**Layer spacing and minimum direct gap of selected sheets that contain sulfur**

Here are layer spacing and minimum direct gap of 8 sheets that contain sulfur. Every number comes from an r2SCAN+rVV10 calculation in the unnamed plane-wave code.

| crystal | form | layer spacing (Å) | minimum direct gap (eV) |
|---|---|---|---|
| HfS2 | 4 layers | 5.89 | 2.2 |
| MoSeS | 3 layers | 6.43 | 1.5 |
| AgBP2S6 | 2 layers | 6.41 | 1.4 |
| SnSeS | 2 layers | 6.12 | 1.5 |
| Zr3SnS8 | 3 layers | 5.91 | 0.3 |
| TiSnS4 | 2 layers | 5.85 | 1.0 |
| SnS2 | 4 layers | 5.98 | 2.1 |
| WS2 | turned 180°, S over S | 6.83 | 2.0 |

The layer spacing of WS2 is the largest in the set (6.83 Å), and that of TiSnS4 is the smallest (5.85 Å). Knowing the layer spacing of a crystal here tells you little about its minimum direct gap. For the 4 entries that contain tin, the average layer spacing comes to 5.96 Å, and for the remainder to 6.39 Å.